For 12 point defects in crystals that contain tantalum, change in volume per atom, gap between filled and empty levels and distance to the site's neighbours were calculated with PBEsol, using the unnamed plane-wave code. The results are collected below.

\begin{tabular}{lrrrrr}
\hline
crystal & crystal structure & defect & change in volume (\%) & gap between filled and empty levels (eV) & mean distance to neighbours (Å) \\
\hline
TaInO4 & P2/c & 12.5\% P & 12.45 & 0.0 & 2.52 \\
GdTaO4 & C2/c & 12.5\% F & 2.55 & 0.1 & 2.13 \\
Ta3N5 & Cmcm & 16.7\% Sn & 2.36 & 0.0 & 2.17 \\
TaNbO5 & P2/m & N-doped, cell of 28 atoms & 0.65 & 0.9 & 1.98 \\
Ta2NiO6 & P4\_2/mnm & Fe-doped, cell of 36 atoms & 0.53 & 0.0 & 2.07 \\
TaAs & I4\_1md & Hf-doped, cell of 36 atoms & 0.51 & 0.0 & 2.63 \\
LaYTa2O8 & C2 & Nb-doped, cell of 48 atoms & 0.04 & 3.8 & 1.90 \\
YTaO4 & P2/c & Mo-doped, cell of 24 atoms & -0.38 & 0.2 & 2.00 \\
MgTaNbO6 & P-42\_1m & Mo-doped, cell of 36 atoms & -0.47 & 0.0 & 1.96 \\
K3TaO8 & I-42m & Ti-doped, cell of 48 atoms & -0.49 & 0.1 & 1.99 \\
ScTaO4 & P2/c & 25\% Ir & -0.53 & 0.0 & 1.97 \\
Ta2O5 & Pmmn & 12.5\% V & -1.77 & 1.6 & 1.91 \\
\hline
\end{tabular}

No crystal in the table exceeds the change in volume per atom of TaInO4 with 12.5% P, 12.45 %, and none falls below that of Ta2O5 with 12.5% V, -1.77 %. For most crystals, the larger the distance to the site's neighbours, the larger the change in volume per atom. Hf-doped TaAs and GdTaO4 with 12.5% F go against this. Hf-doped TaAs has the larger distance to the site's neighbours (2.63 Å against 2.13 Å), yet its change in volume per atom, 0.51 %, is smaller than that of GdTaO4 with 12.5% F, 2.55 %. The tendency likewise fails for Ti-doped K3TaO8 and Nb-doped LaYTa2O8. With 1.99 Å against 1.90 Å, Ti-doped K3TaO8 has the larger distance to the site's neighbours, while its change in volume per atom (-0.49 %) is smaller than that of Nb-doped LaYTa2O8 (0.04 %).